Computed values of width of the top valence band and shortest interatomic distance for crystals that contain iodine

In the table that follows, 7 crystals that contain iodine are listed together with their width of the top valence band and shortest interatomic distance, as calculated with r2SCAN+rVV10 in the unnamed plane-wave code.

| crystal | top valence band width (eV) | shortest distance (Å) |
|---|---|---|
| CrI3 (BiI3 type) | 0.6 | 2.728 |
| NiI2 (R-3m) | 1.5 | 2.737 |
| HgI2 (2H-MoS2 type) | 0.5 | 3.064 |
| CuI (P4/nmm) | 1.1 | 2.641 |
| PbI2 (CdI2 type) | 0.9 | 3.236 |
| CdI2 (CdI2 type) | 1.1 | 2.995 |
| CuI (P-3m1) | 0.7 | 2.574 |

The values of the width of the top valence band are scattered without apparent order when they are set against the shortest interatomic distance. Among the crystals listed, NiI2 has the largest width of the top valence band, at 1.5 eV, whereas the smallest width of the top valence band, 0.5 eV, belongs to HgI2.